Each row of the table is one of 10 crystals that contain nickel. The columns hold maximum zone-centre phonon frequency without LO shift and density. These were obtained from calculations with PET-OMat-S in UPET 0.3.1.

```
crystal     structure  max. phonon at Γ, no LO shift (cm⁻¹)  density (g/cm³)
InNi3AuBi        P3m1                                175.88           12.027
NaLiNi2O4        C2/m                                592.04            4.629
Al2Ni3Sb2          Cm                                298.57            6.970
AlNi2Cu2         R-3m                                368.28            7.601
CoNi2PdGe4         Pm                                272.47            8.344
MnCoNi3Pt3      P-4m2                                237.79           13.873
Ni4Pd            Immm                                255.78            9.631
NbZnNi2        P4/mmm                                243.58            8.653
CoNi2Ru         F-43m                                237.73            9.710
ScZnNi           Cmcm                                238.65            6.003
```

The data show an inverse tendency. A higher density generally comes with a lower maximum zone-centre phonon frequency without LO shift. The tendency does not hold for every pair. For CoNi2PdGe4, the density is higher than for ScZnNi (8.344 g/cm³ and 6.003 g/cm³), but the maximum zone-centre phonon frequency without LO shift is higher (272.47 cm⁻¹ and 238.65 cm⁻¹). Of all crystals in the table, NaLiNi2O4 has the highest maximum zone-centre phonon frequency without LO shift, with 592.04 cm⁻¹. InNi3AuBi has the lowest, with 175.88 cm⁻¹.